Here we consider 13 crystals that contain chlorine and report their density, band gap and mean nearest-neighbour distance, which were calculated at the r2SCAN level with VASP 6.6.1.

```
crystal                   density (g/cm³)  band gap (eV)  mean nearest-neighbour distance (Å)
VClF3 (cubic perovskite)              3.9           0.00                                 2.14
Ca2FeClO3 (P4/nmm)                    3.6           0.00                                 2.18
Tl2PdCl4 (P4/mmm)                     5.1           1.15                                 2.60
Rb2TiCl6 (Fm-3m)                      2.9           2.48                                 2.61
K2PdBr3Cl (Amm2)                      3.3           1.43                                 2.64
KNaHCl (I-4m2)                        1.7           4.20                                 2.70
YCl3 (P6_3/m)                         3.4           4.49                                 2.76
Rb2GaTlCl6 (P4/mmm)                   3.6           0.00                                 2.79
CsAgCl2 (Cmcm)                        4.3           2.82                                 2.80
K2AgSbCl6 (Fm-3m)                     2.9           1.55                                 2.86
K6MnCl8 (Fm-3m)                       2.0           3.96                                 2.86
Cs3BiCl6 (Fm-3m)                      3.3           4.41                                 3.05
Cs2ClF (P4/mmm)                       3.6           5.26                                 3.32
```

Of all entries, Cs2ClF shows the largest mean nearest-neighbour distance and VClF3 the smallest. On the whole, the mean nearest-neighbour distance is larger where the band gap is larger, although the trend is not strict. Not every pair follows this pattern. Although Rb2TiCl6 has a larger band gap than Rb2GaTlCl6, 2.48 eV versus 0.00 eV, its mean nearest-neighbour distance of 2.61 Å is smaller than that of Rb2GaTlCl6, which is 2.79 Å. A calculation of this type cannot tell us whether each crystal is possible to make. Some of those listed have only been described on paper.